# Crystals that contain selenium: density of states near the Fermi level, Fermi velocity and degree of spin polarisation near the Fermi level

The table lists the density of states near the Fermi level, Fermi velocity and degree of spin polarisation near the Fermi level of 6 crystals that contain selenium, calculated with PBE in GPAW.

```
crystal   structure  DOS within 0.2 eV of the Fermi level (states/eV per atom)  mean Fermi velocity (×10⁵ m/s)  degree of spin polarisation (%)
CsTiSeO        Pmm2                                                        0.5                           1.797                             90.6
MnCdTeSe       P3m1                                                        0.3                           3.099                              2.3
NaVSe2         R-3m                                                        1.1                           0.864                            100.0
MnZnTeSe       P3m1                                                        0.4                           3.620                              4.8
CdNiSe2         R3m                                                        0.8                           3.173                             29.6
MnNiTeSe       P3m1                                                        0.5                           3.959                             37.4
```

Of all entries, NaVSe2 has the highest density of states near the Fermi level, at 1.1 states/eV per atom, and MnCdTeSe the lowest, at 0.3 states/eV per atom. The degree of spin polarisation near the Fermi level and the density of states near the Fermi level largely increase together: the higher the density of states near the Fermi level, the higher the degree of spin polarisation near the Fermi level in most cases. An exception to this tendency is CdNiSe2: its density of states near the Fermi level is higher than that of CsTiSeO (0.8 states/eV per atom against 0.5 states/eV per atom), yet its degree of spin polarisation near the Fermi level is lower (29.6 % against 90.6 %). A mean density of states near the Fermi level of 0.4 states/eV per atom is obtained for the 3 crystals that contain tellurium, compared with 0.8 states/eV per atom for the others.